## Calculated minimum direct gaps of crystals that contain cadmium

The following table gives 21 crystals that contain cadmium together with their minimum direct gaps, as obtained from r2SCAN calculations run in VASP. The structures themselves come from an earlier relaxation with PBEsol, not from the method used for the properties. The mean atomic mass was not obtained from the calculations but simply worked out from each formula.

```
crystal,structure,mean atomic mass (u),minimum direct gap (eV)
Mg3CdI2N2,Cmm2,58.39,1.44
Cd2Sb2O7,Fd-3m,52.76,1.13
Mg2BeCd4Se7,R3m,75.72,1.59
ZnCdSe2,P-4m2,83.93,1.36
Mg2Cd5S7,R3m,59.65,1.92
MgAlGa3CdS8,R3m,44.95,1.97
BaCdBiF,P4/nmm,119.43,0.49
Cd3HgS4,Cm,83.26,1.12
CdAl2O4,Cmcm,32.91,3.62
TaVCdO6,P-1,48.92,2.56
VCd2BO6,R3,38.26,2.93
Cd3PbS4,R3m,84.08,1.89
CdCu2SnTe4,I-42m,108.58,0.18
MgZn2Cd2Te5,Imm2,101.79,1.68
Zn2CdTe3,I-4m2,104.33,1.58
Cs2CdSe2O6,R-3m,57.47,4.58
Ga2CdO4,spinel,45.12,2.41
CdSnSbP,R3m,95.96,0.29
BeCd4Te3Se2,Imm2,99.94,1.20
Cd5Te4Se,I-4,115.14,1.21
ZnCdHgSe3,P3m1,102.55,0.45
```

Crystals with a higher mean atomic mass tend to have a smaller minimum direct gap, although the trend is not strict. One exception is worth pointing out: Cd3PbS4 has a higher mean atomic mass than Cd2Sb2O7 (84.08 u against 52.76 u), but its minimum direct gap is larger, 1.89 eV compared with 1.13 eV. Zn2CdTe3 and Cd3HgS4 likewise do not follow this pattern. With 104.33 u, Zn2CdTe3 has a higher mean atomic mass than Cd3HgS4, which has 83.26 u, but the minimum direct gap of Zn2CdTe3 (1.58 eV) is larger than that of Cd3HgS4 (1.12 eV). Cs2CdSe2O6 stands out with the largest minimum direct gap in the table (4.58 eV), while the smallest minimum direct gap belongs to CdCu2SnTe4 (0.18 eV).